The table below contains 8 crystals of space group P-4m2, together with their band gaps as calculated in Quantum ESPRESSO 7.5 with AM05. The geometries used here come from a relaxation carried out beforehand with PBEsol. The column of mean atomic mass requires no calculation, as it is determined by the formula.

```
crystal,mean atomic mass (u),band gap (eV)
ZrTiO4,33.8,2.397
Sc2AlInN4,36.0,1.741
Ga2AsP,61.3,1.050
ZrTiS4,44.6,0.192
Al2Co2NiCu,49.0,0.000
Fe2Ni3Pt3,109.1,0.000
ZrTiSe4,75.8,0.000
NbV5Pt2,92.2,0.000
```

The series ZrTiO4 2.397 eV, ZrTiS4 0.192 eV, ZrTiSe4 0.000 eV exchanges one element for the next heavier member of its group. At each step, the band gap becomes smaller. The band gap broadly runs against the mean atomic mass: where the mean atomic mass is higher, the band gap is mostly smaller. An exception is found in Ga2AsP and ZrTiS4: although the mean atomic mass of Ga2AsP is higher (61.3 u against 44.6 u), its band gap is larger than that of ZrTiS4 (1.050 eV against 0.192 eV).